Calculated outward shift of the neighbours and defect formation energy of point defects in crystals that contain tungsten

Table 1 lists the outward shift of the neighbours and defect formation energy of 6 point defects in crystals that contain tungsten. I calculated all values with SevenNet-0+D3(BJ) in SevenNet.

```
crystal    crystal structure                                                               defect  mean outward shift of neighbours (Å)  defect formation energy (eV)
W2TeSe2S                P3m1                           Se vacancy (site 1 of 2), cell of 23 atoms                                −0.044                         2.946
W4Se3S5                   Pm                            W vacancy (site 2 of 4), cell of 23 atoms                                −0.105                         3.124
WMo2Se3S3                 Cm                            S vacancy (site 1 of 3), cell of 26 atoms                                −0.004                         3.153
WMoTeS3                 P3m1                            S vacancy (site 5 of 6), cell of 35 atoms                                −0.011                         3.542
WMoSe4                 P-6m2                                         Mo vacancy, cell of 23 atoms                                −0.117                         3.703
WMoS4                  P-6m2  W vacancy, +2% biaxial strain in the (0001) plane, cell of 23 atoms                                −0.040                         4.423
```

The outward shift of the neighbours and the defect formation energy show no consistent relation across these crystals. The defect formation energy ranges from 2.946 eV for the Se vacancy in W2TeSe2S to 4.423 eV for the W vacancy in WMoS4. Defect energies are for neutral defects, with atoms taken from or returned to the pure elements.